Distance to the site's neighbours and substitution energy of antimony-doped crystals that contain germanium

The distance to the site's neighbours and substitution energy below were calculated for 11 antimony-doped crystals that contain germanium with r2SCAN, using the unnamed code.

| crystal | crystal structure | defect | mean distance to neighbours (Å) | substitution energy (eV) |
|---|---|---|---|---|
| Si4GeC3 | Amm2 | Sb-doped, cell of 32 atoms | 2.415 | 2.0 |
| Si5Ge3C2 | Cm | Sb-doped, cell of 30 atoms | 2.494 | 1.4 |
| Cu2GeS3 | Imm2 | Sb-doped, cell of 30 atoms | 2.506 | 2.1 |
| Si4Ge | R-3m | Sb-doped, cell of 40 atoms | 2.569 | 1.1 |
| Ni2Ge | P6_3/mmc | Sb-doped, cell of 36 atoms | 2.578 | 0.8 |
| Fe6Ge2B | P-62m | Sb-doped, cell of 27 atoms | 2.580 | 1.4 |
| Si9Ge5 | R3m | Sb-doped, cell of 42 atoms | 2.593 | 1.3 |
| Si3Ge2 | C2/m | Sb-doped, cell of 40 atoms | 2.608 | 1.0 |
| SiGe6Sn | P3m1 | Sb-doped, cell of 32 atoms | 2.636 | 0.5 |
| SiGe7 | Pmn2_1 | Sb-doped, cell of 32 atoms | 2.642 | 0.8 |
| SiGeSn2 | P3m1 | Sb-doped, cell of 32 atoms | 2.838 | 0.3 |

Crystals with a larger distance to the site's neighbours mostly have a lower substitution energy. Sb-doped Fe6Ge2B goes against this: its distance to the site's neighbours is larger than that of Sb-doped Si4Ge (2.580 Å against 2.569 Å), yet its substitution energy is higher (1.4 eV against 1.1 eV). At 2.838 Å, the distance to the site's neighbours of Sb-doped SiGeSn2 is the largest in the table. At 2.415 Å, that of Sb-doped Si4GeC3 is the smallest.

Defect energies are for neutral defects, with atoms exchanged with the pure elements.